Using VASP with LAK, the formation energy and mean nearest-neighbour distance were computed for 16 crystals that contain lanthanum. The table below summarises the results. The calculations said nothing about whether all of these crystals could be made. Several of them had only been proposed on paper.

| crystal | structure | formation energy (eV/atom) | mean nearest-neighbour distance (Å) |
|---|---|---|---|
| LaLuF6 | P2/m | -4.4985 | 2.2583 |
| LaScO3 | R-3c | -3.8968 | 2.1680 |
| KLaHf2O6 | I-42m | -3.6688 | 2.1937 |
| Ba2LaTaO6 | P4/mmm | -3.1934 | 2.2875 |
| LaMnO3 | cubic perovskite | -3.0757 | 2.1337 |
| La2CdSiO6 | R-3 | -3.0612 | 1.9810 |
| LaFeO3 | cubic perovskite | -2.7982 | 2.1416 |
| LaYIn2O6 | P3m1 | -2.7792 | 2.2866 |
| La2AlBiO6 | P4/mmm | -2.6157 | 2.1407 |
| LaN | rock salt | -1.5397 | 2.6759 |
| La3MgO | Pm-3m | -1.3563 | 2.8233 |
| LaRu2Si2 | I4/mmm | -0.9355 | 2.5772 |
| Li2La2Si2Ge | Cmc2_1 | -0.6531 | 2.7479 |
| Ca2LaPC | P4mm | -0.5915 | 2.4868 |
| LaAl2 | cubic Laves | -0.5499 | 3.0655 |
| Ca2LaSiP | P4mm | -0.4885 | 2.8045 |

The table showed a tendency for the mean nearest-neighbour distance to be larger in crystals where the formation energy was higher. One exception was La2CdSiO6, whose formation energy of -3.0612 eV/atom was higher than the -4.4985 eV/atom of LaLuF6, while its mean nearest-neighbour distance, 1.9810 Å, was smaller than that of LaLuF6, 2.2583 Å. A further exception was La2AlBiO6: its formation energy of -2.6157 eV/atom was higher than that of Ba2LaTaO6 (-3.1934 eV/atom), yet its mean nearest-neighbour distance (2.1407 Å) was smaller than the 2.2875 Å found for Ba2LaTaO6. The highest formation energy in the table was that of Ca2LaSiP (-0.4885 eV/atom), and the lowest was that of LaLuF6 (-4.4985 eV/atom). A mean formation energy of -2.9384 eV/atom was found for the 9 crystals that contain oxygen, against -1.3224 eV/atom for the rest.